Using GPAW at the PBE level, we have calculated the mean nearest-neighbour distance and density of states near the Fermi level of 18 films with (010) faces, and the table below sets them side by side.

```
crystal	crystal structure	film	mean nearest-neighbour distance (Å)	DOS within 0.2 eV of the Fermi level (states/eV per atom)
TiWO4(010)	Cmmm	6.9 Å	1.938	0.79
TaNbWC3(010)	Imm2	8.9 Å	2.139	0.62
ZrHfSi2(010)	P2_1/m	3.8 Å	2.579	0.63
NbW(010)	Cmme	4.6 Å	2.675	1.20
Mo2C(010)	Pbcn	9.1 Å	2.080	0.70
MgAl2(010)	Cmmm	12.6 Å	2.894	0.49
Hf3WO8(010)	Cmmm	10.4 Å	2.013	0.47
CoAuSi2(010)	Pmc2_1	12.0 Å	2.342	0.58
NbMo(010)	Cmmm	9.2 Å	2.732	0.91
TiGe2(010)	Fddd	13.0 Å	2.626	0.48
PdPtSi2(010)	–	7 Å, Pd at the surface	2.407	0.39
Ca2CdPd(010)	Amm2	6.2 Å	2.889	0.49
Ti4AlGaSi2(010)	–	10 Å, Al at the surface	2.552	0.90
TaW(010)	Cmmm	9.3 Å	2.745	0.82
CuAu(010)	C2/m	13.7 Å	2.673	0.35
ZrHfTi2Si4(010)	–	10 Å, Zr at the surface	2.522	0.64
Ba2Sc2Si2GePb(010)	–	8 Å, Pb at the surface	2.791	0.78
CrFeTe2(010)	Imm2	5.7 Å	2.605	0.68
```

In the table, NbW(010) has the highest density of states near the Fermi level and CuAu(010) the lowest, with values of 1.20 states/eV per atom and 0.35 states/eV per atom respectively. In this table, the density of states near the Fermi level and the mean nearest-neighbour distance show no clear relation to each other. The 3 crystals that contain niobium have a mean density of states near the Fermi level of 0.91 states/eV per atom, while the remaining ones average 0.61 states/eV per atom.